## Crystals that contain arsenic: calculated band gap, volume per atom and density

This table collects calculated band gap, volume per atom and density for 19 crystals that contain arsenic, obtained with r2SCAN+D4 in VASP. Values of mean atomic mass follow from each formula and are not outputs of the calculations.

\begin{tabular}{lrrrr}
\hline
crystal & mean atomic mass (u) & band gap (eV) & volume per atom (Å³) & density (g/cm³) \\
\hline
Al4As3N (Amm2) & 43 & 0.000 & 18.959 & 3.80 \\
AlAs (rock salt) & 51 & 0.000 & 17.947 & 4.71 \\
Al2AsP (R-3m) & 40 & 0.000 & 16.884 & 3.93 \\
Al3AsPN (P3m1) & 33 & 0.000 & 17.395 & 3.20 \\
Al4AsN3 (Cm) & 28 & 0.000 & 12.877 & 3.62 \\
In2AsP (R-3m) & 84 & 0.000 & 21.601 & 6.45 \\
TmAs (rock salt) & 122 & 0.000 & 23.959 & 8.45 \\
Ga2SbAs (P-4m2) & 84 & 0.295 & 25.448 & 5.48 \\
Ga2InAs3 (P6\_3mc) & 80 & 0.346 & 24.352 & 5.44 \\
Al5SbAs5P (Cm) & 55 & 0.372 & 23.315 & 3.93 \\
AlInAs2 (P-4m2) & 73 & 1.264 & 25.221 & 4.80 \\
BaMg2As2 (P-3m1) & 67 & 1.427 & 26.710 & 4.18 \\
AlGa3As3P (Amm2) & 61 & 1.453 & 21.892 & 4.66 \\
Al5InAs5P (Cm) & 55 & 1.535 & 23.036 & 3.94 \\
Al4As3P (Amm2) & 45 & 1.625 & 22.034 & 3.43 \\
Ag6AsPO6 (R3) & 61 & 1.706 & 13.648 & 7.38 \\
SrMg2As2 (P-3m1) & 57 & 1.710 & 24.775 & 3.83 \\
Ag3AsO3 (R3c) & 64 & 2.103 & 13.943 & 7.60 \\
AlAsO4 (I-4) & 28 & 5.310 & 15.774 & 2.91 \\
\hline
\end{tabular}

The density of Ag6AsPO6 is 7.38 g/cm³ and that of SrMg2As2 is 3.83 g/cm³, although their band gap is nearly the same: 1.706 eV against 1.710 eV. No clear tendency links the band gap of these crystals to their density. For the 3 crystals that contain oxygen, the mean band gap comes to 3.040 eV. The remaining crystals average 0.627 eV.